# Calculated effective hole mass and minimum direct gap for crystals of three elements

For 17 crystals of three elements, r2SCAN calculations in VASP 6.6.1 yield the effective hole mass and minimum direct gap shown in the table. The calculations do not produce the mean atomic mass. The formula determines it.

| crystal | structure | hole mass (mₑ) | mean atomic mass (u) | minimum direct gap (eV) |
|---|---|---|---|---|
| Na3AsSe3 | R3c | 1.27 | 54 | 2.179 |
| CaLa2S4 | I-42d | 0.85 | 64 | 2.600 |
| BeHgS2 | R3m | 0.41 | 68 | 1.204 |
| TiWO5 | Pm | 1.95 | 45 | 1.889 |
| Ge2PbC3 | P3m1 | 0.25 | 65 | 0.859 |
| CdPbS2 | P-4m2 | 0.81 | 96 | 1.691 |
| K2BrCl | C2/m | 1.75 | 48 | 5.258 |
| Na2SeO4 | Cmcm | 3.22 | 27 | 4.367 |
| Hf2Pb3O7 | I4/mmm | 0.56 | 91 | 2.488 |
| Ga2In3P5 | C2 | 0.20 | 64 | 1.454 |
| Mg5Zn2O7 | Immm | 1.59 | 26 | 3.548 |
| Na3TaS4 | I-43m | 0.86 | 47 | 2.544 |
| MgZnO2 | P-4m2 | 0.92 | 30 | 2.509 |
| KPbCl3 | cubic perovskite | 0.21 | 71 | 2.464 |
| Ga2BiSe4 | P4/nnc | 0.82 | 95 | 2.414 |
| Zn5Te4Se | Cm | 0.25 | 92 | 1.640 |
| MgCd3S4 | Pm | 0.51 | 61 | 2.077 |

The minimum direct gap ranges from 0.859 eV for Ge2PbC3 up to 5.258 eV for K2BrCl. The minimum direct gap and the effective hole mass mostly increase together across the table. The trend fails for CaLa2S4 against TiWO5: CaLa2S4 leads in minimum direct gap (2.600 eV against 1.889 eV), but its effective hole mass is smaller (0.85 mₑ against 1.95 mₑ). The pair of KPbCl3 and CdPbS2 likewise runs against the trend. Although KPbCl3 has a larger minimum direct gap (2.464 eV, against 1.691 eV), its effective hole mass is smaller, at 0.21 mₑ compared with 0.81 mₑ for CdPbS2.